# Comparing gap between filled and empty levels and substitution energy across iron-doped crystals

Here, 10 iron-doped crystals are listed with their gap between filled and empty levels and substitution energy. Each value was computed with r2SCAN in VASP.

```
crystal     crystal structure                      defect  gap between filled and empty levels (eV)  substitution energy (eV)
ZnCu2SiTe4              I-42m  Fe-doped, cell of 32 atoms                                     0.000                     0.347
LiO                  P6_3/mmc  Fe-doped, cell of 72 atoms                                     0.000                     2.974
Zn3Hg2Se5                 R3m  Fe-doped, cell of 30 atoms                                     0.000                     1.157
MgVO3                    Cmcm  Fe-doped, cell of 40 atoms                                     0.000                     4.016
AlGa4InP6                P3m1  Fe-doped, cell of 36 atoms                                     0.087                     1.534
GaAs              zinc blende  Fe-doped, cell of 32 atoms                                     0.377                     1.633
NaBeAs               P6_3/mmc  Fe-doped, cell of 24 atoms                                     0.458                     1.455
SiC               zinc blende  Fe-doped, cell of 54 atoms                                     0.701                     3.738
ZnAg2I4                Pmn2_1  Fe-doped, cell of 28 atoms                                     0.869                     1.132
Zr2HfTiO8                 I-4  Fe-doped, cell of 48 atoms                                     1.407                     7.663
```

The highest substitution energy in the table belongs to Fe-doped Zr2HfTiO8 (7.663 eV). The lowest substitution energy belongs to Fe-doped ZnCu2SiTe4 (0.347 eV). Knowing the substitution energy of a crystal in this table does not help much to guess its gap between filled and empty levels. I split the table into two groups. The 3 crystals that contain oxygen have a mean substitution energy of 4.884 eV. For the rest, the mean is 1.571 eV.